Using SevenNet-l3i5 as implemented in SevenNet, we computed the elastic constant C44, elastic constant C33 and Debye temperature of 11 crystals that contain carbon. The table below summarizes these values. The mean atomic mass listed here is fixed by the formula and is therefore not an outcome of the calculations.

| crystal | structure | C44 (GPa) | C33 (GPa) | elastic Debye temperature (K) | mean atomic mass (u) |
|---|---|---|---|---|---|
| Ta2NbCN2 | P3m1 | 135.07 | 716.70 | 535.89 | 82.47 |
| ZrHfCN | P3m1 | 99.09 | 465.59 | 501.08 | 73.93 |
| TiTa2V2C5 | I4/mmm | 117.71 | 679.87 | 644.88 | 57.17 |
| TiNbAlC | P-6m2 | 70.43 | 238.34 | 497.99 | 44.94 |
| TiNb2CN2 | P3m1 | 143.84 | 396.12 | 618.68 | 45.62 |
| NbWSiC | R3m | 86.20 | 342.95 | 363.44 | 79.21 |
| MgTaInC | P-6m2 | 14.11 | 136.15 | 263.45 | 83.02 |
| HfVCN | P3m1 | 102.92 | 527.84 | 516.37 | 63.86 |
| TiNb2CN2 | P-6m2 | 76.74 | 623.68 | 591.18 | 45.62 |
| Zr2CO | R-3m | 73.45 | 265.88 | 484.83 | 52.61 |
| Ti2NbCN2 | P3m1 | 159.87 | 466.97 | 731.88 | 38.11 |

The elastic constant C44 and the Debye temperature largely move together, so a higher elastic constant C44 mostly comes with a higher Debye temperature. Compare ZrHfCN with TiNb2CN2 (P-6m2). The elastic constant C44 is higher for ZrHfCN (99.09 GPa against 76.74 GPa), but the Debye temperature of ZrHfCN is lower (501.08 K against 591.18 K).

Another case that runs against the trend involves NbWSiC and TiNbAlC. Although the elastic constant C44 of NbWSiC is higher (86.20 GPa versus 70.43 GPa), its Debye temperature (363.44 K) is lower than that of TiNbAlC (497.99 K). The values of the elastic constant C44 span from 14.11 GPa, found for MgTaInC, to 159.87 GPa, found for Ti2NbCN2. The mean elastic constant C44 is 119.59 GPa among the 6 crystals that contain nitrogen and 72.38 GPa among the rest.